Using UPET 0.3.1 with PET-OMat-S, we calculated the volume per atom, formation energy and Young's modulus of 16 crystals of four elements. The table summarises these values.

```
crystal	structure	volume per atom (Å³)	formation energy (eV/atom)	Young's modulus (GPa)
GaInSbN	Pm	23.16	0.084	36
CoCu2SiTe4	I-42m	26.31	-0.025	48
Hf2TaSi9C12	P31m	11.74	-0.101	233
Ga2In3Sb4As	R3m	32.53	-0.132	55
Ga2FeNi5N2	I4/mmm	10.80	-0.170	170
Mn2Ni3Pd2Pt	Pmm2	13.24	-0.200	194
HfAlSiC	R3m	14.49	-0.272	133
CoNi2PdGe4	Pm	14.26	-0.299	144
ZnCdHgTe3	Imm2	34.15	-0.353	41
MgCo6Si5Ge	P-6m2	12.14	-0.397	255
ScAlGa6N8	C2/m	9.87	-0.411	326
ZrTa3Si3Ge	Pm	16.28	-0.455	197
Al4Co2NiPt	P4/mmm	12.50	-0.691	181
Ti2NiPdSi2	P2_1/m	14.07	-0.828	213
HfNb2MoN4	P2/m	11.09	-0.929	409
Al2GaBN4	Aem2	9.58	-0.998	358
```

For the Young's modulus, the two extremes are HfNb2MoN4, at 409 GPa, and GaInSbN, at 36 GPa. Crystals with a higher Young's modulus mostly have a smaller volume per atom, although this is a tendency rather than a strict rule.

An exception appears with Ti2NiPdSi2 and Ga2FeNi5N2. The volume per atom of Ti2NiPdSi2 is larger (14.07 Å³, against 10.80 Å³ for Ga2FeNi5N2), even though Ti2NiPdSi2 has the higher Young's modulus (213 GPa, against 170 GPa). If we separate out the 5 crystals that contain nitrogen, their Young's modulus averages 260 GPa. For the rest, the average is 154 GPa.